Values of band gap, ionisation energy and electron affinity for films with (110) faces

This table contains calculated band gap, ionisation energy and electron affinity for 16 films with (110) faces. Method: PBE. Code: CP2K. The geometries were taken from a prior relaxation with PBEsol.

```
crystal        crystal structure                    film  band gap (eV)  ionisation energy (eV)  electron affinity (eV)
TaBO4(110)              I4_1/amd                  13.2 Å          3.380                     8.1                    4.74
HfSiO4(110)             I4_1/amd                   9.3 Å          4.461                     7.9                    3.45
ScTaO4(110)               I4_1md                   9.5 Å          3.706                     7.7                    4.00
HfTiO4(110)               I4_1md                   9.4 Å          2.927                     7.6                    4.63
SiS2(110)                  I-42d                  13.6 Å          2.454                     6.7                    4.28
TiO2(110)               I4_1/amd                   4.0 Å          1.897                     6.0                    4.09
GeSe2(110)                 I-42d                  14.3 Å          1.341                     5.9                    4.55
NaI(110)               rock salt                  11.3 Å          3.186                     5.5                    2.34
BP(110)              zinc blende                  20.8 Å          0.391                     5.5                    5.06
AlN(110)               rock salt                  10.0 Å          1.114                     4.5                    3.41
YSc4InN6(110)                  –  9 Å, In at the surface          0.464                     4.2                    3.73
YSc4N5(110)                 I4/m                  15.3 Å          0.290                     3.9                    3.57
Sc3Al2N5(110)             I4/mmm                   6.5 Å          1.044                     3.7                    2.62
Sc4GaN5(110)                C2/m                   8.9 Å          0.855                     3.5                    2.62
LaH3(110)                  Fm-3m                  11.7 Å          0.343                     2.4                    2.10
K4NiPtH4(110)             P4/mmm                  11.4 Å          0.234                     2.3                    2.03
```

A larger band gap mostly goes with a higher ionisation energy in these crystals. An exception is Sc3Al2N5(110): its band gap is larger than that of BP(110) (1.044 eV against 0.391 eV), yet its ionisation energy is lower (3.7 eV against 5.5 eV). The 5 crystals that contain oxygen have a mean band gap of 3.274 eV, the remaining ones 1.065 eV. Of the crystals listed, HfSiO4(110) has the largest band gap (4.461 eV) and K4NiPtH4(110) the smallest (0.234 eV).